Using VASP with r2SCAN, we computed the change in volume per atom, distance to the site's neighbours and density of states near the Fermi level of 13 point defects in crystals that contain copper. The table gives the values.

```
crystal,crystal structure,defect,change in volume (%),mean distance to neighbours (Å),DOS within 0.4 eV of the Fermi level (states/eV per atom)
NiCuSb2,P-3m1,16.7% Al,2.817,2.725,0.394
TiAl2NiCu4,Pmmm,"25% Ge, +1% biaxial strain in the (010) plane",0.970,2.678,0.537
Al4NiCu,P3m1,"Ge-doped, cell of 24 atoms",0.196,2.451,0.351
YCuAs2,P4/nmm,"Sn-doped, cell of 32 atoms",1.528,2.593,0.289
Cu2AgSn,P-6m2,"Cd-doped, cell of 32 atoms",0.022,2.716,0.375
Al4CuRu,R-3m,25% Zn,1.113,2.588,0.370
AlInCu,Ima2,25% Zn,-0.135,2.774,0.308
Cu3Sn2Bi,P-3m1,25% As,-2.374,2.682,0.369
Cu2Sb,P4/nmm,25% Sn,-0.780,2.752,0.292
Cu3Pd,Cu3Au type,16.7% Au,6.620,2.660,0.301
MgCu2O3,Pmmn,16.7% N,-0.227,2.056,0.343
CuS,P6_3/mmc,5.56% Br,1.746,2.554,0.362
Cu2Se,Cmcm,25% As,-1.096,2.354,0.179
```

- TiAl2NiCu4 with 25% Ge came out with the highest density of states near the Fermi level, 0.537 states/eV per atom, while Cu2Se with 25% As had the lowest density of states near the Fermi level, 0.179 states/eV per atom.
- Across the table, the change in volume per atom gave no clear indication of the density of states near the Fermi level.
- We split the table into the 3 crystals that contain nickel and the rest. Their mean densities of states near the Fermi level were 0.427 states/eV per atom and 0.319 states/eV per atom.